The effective electron mass, volume per atom and band gap of 8 crystals that contain oxygen follow. They were calculated with VASP 6.6.1, using TPSS.

```
crystal            electron mass (mₑ)  volume per atom (Å³)  band gap (eV)
CaMoO4 (I4_1/amd)               1.266                 15.32           3.83
HfWO5 (Pmn2_1)                  0.721                 14.49           0.93
HfSi2GeO8 (P3)                  0.681                 19.12           4.78
HfSiO4 (Imm2)                   0.658                 23.86           5.13
Y2SiGeO7 (Cm)                   0.481                 13.72           4.71
Si3GeO8 (Cmmm)                  0.408                  8.35           3.78
Ga4CO4 (Cmc2_1)                 0.263                 13.96           2.80
HfTiSn2O6 (Fm-3m)               0.238                 13.00           1.79
```

The volume per atom is largest for HfSiO4, 23.86 Å³, and smallest for Si3GeO8, 8.35 Å³. There is a positive tendency. Where the volume per atom is larger, the effective electron mass is mostly larger too. An exception: HfSiO4 has a larger volume per atom than CaMoO4 (23.86 Å³ against 15.32 Å³). Its effective electron mass is smaller all the same (0.658 mₑ against 1.266 mₑ). Split the table. The 4 crystals that contain hafnium average 17.62 Å³ in volume per atom. The others average 12.84 Å³.